# Computed change in volume per atom and distance to the site's neighbours of selected point defects in crystals that contain carbon

The change in volume per atom and distance to the site's neighbours given here for 11 point defects in crystals that contain carbon are calculated values (PET-OMAD-S, UPET 0.3.1).

| crystal | crystal structure | defect | change in volume (%) | mean distance to neighbours (Å) |
|---|---|---|---|---|
| Si3C | C2/m | O-doped, cell of 32 atoms | −1.519 | 1.438 |
| Si6GeC5 | P31m | N-doped, cell of 36 atoms | −0.413 | 1.907 |
| SiC | P6_3mc | B-doped, cell of 32 atoms | 1.356 | 1.928 |
| HfC | zinc blende | Ga-doped, cell of 32 atoms | −1.072 | 2.108 |
| SiGe2C | Cm | 25% Ga | −1.639 | 2.209 |
| HfNbAlC | P-3m1 | 12.5% Sc | 0.193 | 2.259 |
| Ti2CN | Pmmn | 12.5% Pb | 7.910 | 2.291 |
| NbC | rock salt | 25% Cl | 9.878 | 2.328 |
| GePb3C2 | P3m1 | 25% B | 0.727 | 2.329 |
| WMoC2 | P-3m1 | S-doped, cell of 36 atoms | 2.031 | 2.334 |
| TaNbCN | P3m1 | 11.1% P | 2.543 | 2.345 |

- For most pairs of crystals in the table, the one with the larger distance to the site's neighbours also has the larger change in volume per atom.
- An exception is SiGe2C with 25% Ga: its distance to the site's neighbours is larger than that of N-doped Si6GeC5 (2.209 Å against 1.907 Å), yet its change in volume per atom is smaller (−1.639 % against −0.413 %).
- HfNbAlC with 12.5% Sc and B-doped SiC also depart from the trend. HfNbAlC with 12.5% Sc has the larger distance to the site's neighbours (2.259 Å against 1.928 Å) but the smaller change in volume per atom (0.193 % against 1.356 %).
- The change in volume per atom ranges from −1.639 % for SiGe2C with 25% Ga to 9.878 % for NbC with 25% Cl.